Results for crystals of space group I4mm: mean nearest-neighbour distance and density

The table lists the mean nearest-neighbour distance and density of 13 crystals of space group I4mm, calculated with PBEsol in VASP. The mean atomic mass column was determined from the composition alone and did not depend on the calculations.

| crystal | mean atomic mass (u) | mean nearest-neighbour distance (Å) | density (g/cm³) |
|---|---|---|---|
| In2AuSn2 | 133 | 3.109 | 9.24 |
| Al4CoNiPt2 | 77 | 2.513 | 9.79 |
| Na2InAgO2 | 50 | 2.120 | 4.93 |
| ZnSnO2 | 54 | 2.091 | 5.63 |
| CuAgRu | 91 | 2.614 | 10.93 |
| ScVHg | 99 | 2.871 | 8.99 |
| NbMoO5 | 38 | 1.865 | 3.52 |
| Fe2Ni2Ru | 66 | 2.490 | 9.71 |
| RbTlNiF4 | 61 | 2.233 | 6.23 |
| SrPtSi3 | 73 | 2.578 | 6.70 |
| BaNi2AsP | 72 | 2.472 | 6.42 |
| KNa2AuO2 | 52 | 2.196 | 4.78 |
| Ni4Pd3SiGe4 | 73 | 2.411 | 8.92 |

In most cases, a higher mean atomic mass was accompanied by a larger mean nearest-neighbour distance. For Ni4Pd3SiGe4 and Fe2Ni2Ru, the relation was reversed: Ni4Pd3SiGe4 had the higher mean atomic mass (73 u, compared with 66 u), yet its mean nearest-neighbour distance (2.411 Å) was smaller than that of Fe2Ni2Ru (2.490 Å). The mean nearest-neighbour distance was largest for In2AuSn2 (3.109 Å) and smallest for NbMoO5 (1.865 Å).